### Formation energy and Fermi velocity of crystals of three elements

The table below lists the formation energy and Fermi velocity of 12 crystals of three elements, as calculated with PBE in Quantum ESPRESSO 7.5.

| crystal | formation energy (eV/atom) | mean Fermi velocity (×10⁵ m/s) |
|---|---|---|
| CoCu2Au (F-43m) | 0.2125 | 1.687 |
| Fe2CoNi (P-6m2) | 0.0504 | 2.321 |
| NbMoN2 (P3m1) | -0.4601 | 3.117 |
| Co2AgIr (P3m1) | 0.2119 | 3.399 |
| TaSiC2 (R3m) | 0.0605 | 3.654 |
| V2PC (P4/mmm) | -0.1507 | 4.011 |
| ZrCu2Au (Heusler) | -0.2853 | 4.583 |
| InBSb2 (R3m) | 0.4325 | 4.597 |
| ScAlAs2 (R-3m) | -0.7061 | 4.766 |
| Nb2SiC (P4/mmm) | -0.0133 | 5.654 |
| CuHg2Ir (P4/mmm) | 0.4001 | 6.320 |
| TiTaC2 (R-3m) | -0.8326 | 6.654 |

Of the crystals listed, InBSb2 has the highest formation energy, at 0.4325 eV/atom, and TiTaC2 the lowest, at -0.8326 eV/atom. No consistent connection is found between the formation energy and the Fermi velocity of the crystals listed.